**A table of volume per atom and density of states near the Fermi level for crystals that contain nitrogen**

The table lists the volume per atom and density of states near the Fermi level of 9 crystals that contain nitrogen, calculated with PW91 in VASP 6.6.1.

| crystal | structure | volume per atom (Å³) | DOS within 0.2 eV of the Fermi level (states/eV per atom) |
|---|---|---|---|
| ZrN | rock salt | 12.2 | 0.338 |
| ScN | rock salt | 11.5 | 0.021 |
| Zr2TaNbN4 | P-6m2 | 11.4 | 0.406 |
| NbCrW3N5 | P3m1 | 10.1 | 0.597 |
| Ta2WN3 | P-6 | 11.4 | 0.393 |
| HfTiRuN3 | P3m1 | 10.4 | 0.454 |
| NbN | wurtzite | 13.5 | 0.306 |
| Zr3Ti2N5 | I4/mmm | 11.3 | 0.416 |
| TiNbW3N5 | P3m1 | 10.4 | 0.470 |

As a tendency, the volume per atom decreases as the density of states near the Fermi level increases, so crystals with a higher density of states near the Fermi level mostly show a smaller volume per atom. ZrN and ScN break the pattern. The density of states near the Fermi level is 0.338 states/eV per atom for ZrN and 0.021 states/eV per atom for ScN, yet the volume per atom of ZrN, 12.2 Å³, is larger than the 11.5 Å³ of ScN. The highest density of states near the Fermi level belongs to NbCrW3N5, at 0.597 states/eV per atom, while ScN has the lowest, at 0.021 states/eV per atom. The 3 crystals that contain tungsten have a mean density of states near the Fermi level of 0.487 states/eV per atom, while the others have one of 0.324 states/eV per atom.